**Volume per atom and minimum direct gap of crystals that contain oxygen from calculation**

Using the unnamed code with HSE06, the volume per atom and minimum direct gap were calculated for 8 crystals that contain oxygen, and the table below presents them side by side. The mean atomic mass requires no calculation of the crystal at all, since it follows from the formula.

| crystal | volume per atom (Å³) | mean atomic mass (u) | minimum direct gap (eV) |
|---|---|---|---|
| Cu2O (Pn-3m) | 13.082 | 47.7 | 1.960 |
| TeO3 (Pnma) | 11.763 | 43.9 | 2.932 |
| BaTiAl2O6 (R32) | 10.751 | 33.5 | 3.094 |
| ScInB2O6 (R-3) | 10.241 | 27.7 | 6.301 |
| Li2O (antifluorite) | 7.937 | 10.0 | 7.193 |
| SiO2 (C222_1) | 15.492 | 20.0 | 7.408 |
| GaHO2 (Pnma) | 8.231 | 25.7 | 5.471 |
| TaNbAg2O6 (R3) | 12.211 | 58.6 | 3.648 |

SiO2 stands out with a minimum direct gap of 7.408 eV, the largest in the table, while the minimum direct gap of Cu2O, at 1.960 eV, is the smallest. As a tendency, the crystals whose minimum direct gap is larger show a lower mean atomic mass, even if a few do not fit. A counterexample is provided by TaNbAg2O6, whose minimum direct gap of 3.648 eV is larger than the 2.932 eV of TeO3, while its mean atomic mass (58.6 u) is nevertheless higher than the 43.9 u of TeO3.